Listed: densities of 12 crystals of space group I4_1/amd, computed with LDA in VASP. Mean atomic masses are taken from the formulas, not from the calculations.

```
crystal,density (g/cm³),mean atomic mass (u)
PtS2,6.92,86.4
Mn,8.44,54.9
Sn,7.52,118.7
K,0.86,39.1
YVO4,4.41,34.0
SnO2,6.21,50.2
TiO2,4.00,26.6
As2Se,6.13,76.3
Pt,20.01,195.1
Ge,6.72,72.6
Au,18.01,197.0
Pd,11.36,106.4
```

Where the mean atomic mass is higher, the density is usually higher as well. Against this trend, the density of PtS2 (6.92 g/cm³) is lower than that of Mn (8.44 g/cm³), even though the mean atomic mass of PtS2 (86.4 u) is higher than that of Mn (54.9 u). PtS2 is less dense than Mn, although its atoms are heavier. This is explained by the room they take up: the volume per atom is 20.7 Å³ for PtS2 against 10.8 Å³ for Mn. Density is mean atomic mass divided by volume per atom. Of all entries, Pt has the highest density (20.01 g/cm³) and K the lowest (0.86 g/cm³).